For 6 crystals of space group P3_221, the table gives the minimum direct gaps as calculated with LDA in FLEUR. Before these calculations, the structures were relaxed with r2SCAN+D3(BJ). Only the mean atomic mass comes from the formula. It is not an outcome of the calculations.

| crystal | minimum direct gap (eV) | mean atomic mass (u) |
|---|---|---|
| HgO | 1.3 | 108.3 |
| HgS | 1.3 | 116.3 |
| S | 1.9 | 32.1 |
| HgSe | 0.8 | 139.8 |
| HgTe | 0.7 | 164.1 |
| Se | 0.9 | 79.0 |

No crystal here exceeds S in minimum direct gap, and none falls below HgTe. A larger minimum direct gap is, for the most part, accompanied by a lower mean atomic mass. The tendency does not hold for HgS and Se. Although HgS has a larger minimum direct gap (1.3 eV, compared with 0.9 eV), its mean atomic mass is higher: 116.3 u against 79.0 u.